# Table: effective electron mass and band gap of crystals that contain lithium

Calculated effective electron mass and band gap for 13 crystals that contain lithium are tabulated here. Method: PBEsol, program: VASP 6.6.1. Only the mean atomic mass is not computed here. It is derived from the formula.

```
crystal              mean atomic mass (u)  electron mass (mₑ)  band gap (eV)
LiTlCl3 (Fm-3m)                        64               0.228            0.5
LiIn2CuTe4 (I-4)                      101               0.083            0.6
LiGaSeS (Pmn2_1)                       47               0.250            0.7
LiSbS2 (R3m)                           48               0.781            0.9
Li7VAs4 (C2/c)                         33               1.559            0.9
Li2HgSiSe4 (Ama2)                      70               0.127            1.1
LiCr4BiO8 (I-4m2)                      39               0.857            1.1
LiSbSO (R3m)                           44               0.481            1.4
NaLi3PbO4 (P-1)                        35               0.358            1.5
Li2Nb2PbO7 (I4/mmm)                    43               0.433            1.6
Li4Ge3SnN4O4 (P1)                      30               0.376            2.7
Li2TiGeO5 (P4/nmm)                     24               2.401            3.6
LiZnAlF6 (P312)                        24               0.568            5.6
```

Of all entries, LiZnAlF6 has the largest band gap at 5.6 eV, while LiTlCl3 has the smallest at 0.5 eV. Where the mean atomic mass is higher, the band gap is smaller in most cases. Not every pair follows this. For LiSbSO the mean atomic mass is 44 u, for Li7VAs4 it is 33 u, yet the band gap of LiSbSO, at 1.4 eV, is larger than the 0.9 eV of Li7VAs4.

PBEsol usually gives band gaps below the measured values.